### Crystals that contain oxygen: transverse speed of sound, maximum zone-centre phonon frequency without LO shift and density

Listed below are 9 crystals that contain oxygen together with their transverse speed of sound, maximum zone-centre phonon frequency without LO shift and density, as calculated in MACE at the MACE-MPA-0+D3(BJ) level. The column of mean atomic masses needs no calculation, since it comes straight from the formula.

| crystal | structure | transverse speed of sound (km/s) | mean atomic mass (u) | max. phonon at Γ, no LO shift (cm⁻¹) | density (g/cm³) |
|---|---|---|---|---|---|
| LaScSi2O7 | C2 | 3.76 | 32.00 | 949 | 4.1 |
| BaTiSO2 | P4/mmm | 3.61 | 49.85 | 359 | 5.2 |
| Ba3Pb2O7 | I4/mmm | 2.44 | 78.20 | 550 | 7.5 |
| Lu2GaInO6 | P-6m2 | 2.85 | 63.05 | 678 | 8.1 |
| Lu2Si2O7 | P2_1/m | 3.31 | 47.10 | 1035 | 6.4 |
| LuAl2GaO6 | R3 | 3.81 | 39.47 | 700 | 6.6 |
| Zn5Hg3O8 | Pm | 1.73 | 66.04 | 529 | 7.8 |
| SrCaHf2O6 | P4/mmm | 3.60 | 58.07 | 847 | 7.0 |
| Y3NbO7 | Cmcm | 4.04 | 42.87 | 872 | 5.4 |

As a general trend, a crystal with a higher mean atomic mass tends to have a lower transverse speed of sound. The trend does not hold for Y3NbO7 and LaScSi2O7. Although the mean atomic mass of Y3NbO7 is higher (42.87 u against 32.00 u), its transverse speed of sound of 4.04 km/s is higher than the 3.76 km/s of LaScSi2O7. Of the crystals listed, Y3NbO7 has the highest transverse speed of sound (4.04 km/s) and Zn5Hg3O8 the lowest (1.73 km/s).